In the table, calculated values of the substitution energy, change in volume per atom and distance to the site's neighbours are given for 15 sulfur-doped crystals. The calculations were performed with MACE at the MACE-MPA-0+D3(BJ) level.

```
crystal     crystal structure                     defect  substitution energy (eV)  change in volume (%)  mean distance to neighbours (Å)
AlCuO2               P6_3/mmc  S-doped, cell of 32 atoms                     4.523                   4.2                           2.1543
Ca2Ga2O5                 Ima2  S-doped, cell of 36 atoms                     3.695                   4.8                           2.2514
MgZn2O3                  Pmm2  S-doped, cell of 48 atoms                     2.701                   2.0                           2.2954
Ti4Bi2O11                C2/m  S-doped, cell of 34 atoms                     4.126                   2.3                           2.3613
WMoSe4                   Pmma  S-doped, cell of 24 atoms                    −0.384                  −0.7                           2.4175
Al2AsP                    R3m  S-doped, cell of 28 atoms                    −1.190                  −1.5                           2.4319
Ba2LaNbO6                C2/m  S-doped, cell of 40 atoms                     2.939                   2.5                           2.4504
WSe2                 P6_3/mmc  S-doped, cell of 24 atoms                    −0.525                  −0.4                           2.4557
Ga4As3P                 P-43m  S-doped, cell of 32 atoms                    −0.294                   0.1                           2.4761
Ga4Sb2AsP                  Pm  S-doped, cell of 32 atoms                    −0.243                   0.5                           2.4973
GaIn3TeSe3               P3m1  S-doped, cell of 32 atoms                    −0.780                  −1.2                           2.5303
CdI2                   P6_3mc  S-doped, cell of 24 atoms                     1.289                  −1.4                           2.5688
Cd3TeSe2                 P3m1  S-doped, cell of 54 atoms                    −0.087                  −0.5                           2.5996
SnSe2               CdI2 type  S-doped, cell of 27 atoms                    −0.178                  −0.9                           2.6039
Sb2TeSe2                  R3m  S-doped, cell of 35 atoms                    −0.173                  −0.9                           2.6709
```

Crystals with a larger distance to the site's neighbours tend to have a smaller change in volume per atom. Not every pair fits. For S-doped Cd3TeSe2 the distance to the site's neighbours is 2.5996 Å and the change in volume per atom is −0.5 %. For S-doped Al2AsP they are 2.4319 Å and −1.5 %. The change in volume per atom of S-doped Cd3TeSe2 is larger, although its distance to the site's neighbours is larger.

The extremes of the distance to the site's neighbours are given by S-doped Sb2TeSe2 with 2.6709 Å at the upper end and by S-doped AlCuO2 with 2.1543 Å at the lower end. The 5 crystals that contain oxygen have a mean distance to the site's neighbours of 2.3026 Å, while the mean for the others is 2.5252 Å.

Neutral defects are considered, with energies referred to exchange of atoms with the pure elements.